**Table of computed minimum direct gap and formation energy for crystals of four elements**

The following table presents the minimum direct gap and formation energy of 10 crystals of four elements, as calculated with LDA using VASP. The mean atomic mass given in the table is not a result of the calculations. It follows directly from the chemical formula.

| crystal | structure | minimum direct gap (eV) | mean atomic mass (u) | formation energy (eV/atom) |
|---|---|---|---|---|
| SrCaHf2O6 | I-42m | 4.15 | 58.07 | -3.79 |
| Sr2CaZr3O9 | Cmmm | 3.52 | 42.20 | -3.61 |
| La2LuNbO7 | Ama2 | 2.98 | 59.79 | -3.72 |
| Cs2Al2Br3F3 | R3m | 2.66 | 61.65 | -2.28 |
| ScAl2BN4 | P3m1 | 1.95 | 20.72 | -1.38 |
| LuTaGe2O6 | Fm-3m | 1.49 | 59.72 | -2.31 |
| WMoTe2Se2 | P-6m2 | 0.90 | 115.49 | -0.42 |
| GaBAsN | P-6m2 | 0.60 | 42.37 | 0.10 |
| Zn5CdHg2Se8 | Pm | 0.26 | 92.02 | -0.50 |
| GaCuTeSe | I2_12_12_1 | 0.17 | 84.96 | -0.32 |

- Of all the entries, SrCaHf2O6 shows the largest minimum direct gap (4.15 eV), while GaCuTeSe shows the smallest minimum direct gap (0.17 eV).
- The table shows a tendency for the minimum direct gap to decrease as the formation energy increases, such that crystals with a higher formation energy mostly have a smaller minimum direct gap.
- One deviation concerns Sr2CaZr3O9 and La2LuNbO7. The formation energy is higher for Sr2CaZr3O9, at -3.61 eV/atom against -3.72 eV/atom, but the minimum direct gap of Sr2CaZr3O9, 3.52 eV, is larger than that of La2LuNbO7, 2.98 eV.
- Taken as a group, the 3 crystals that contain selenium reach a mean minimum direct gap of 0.44 eV. The mean for the rest of the table is 2.48 eV.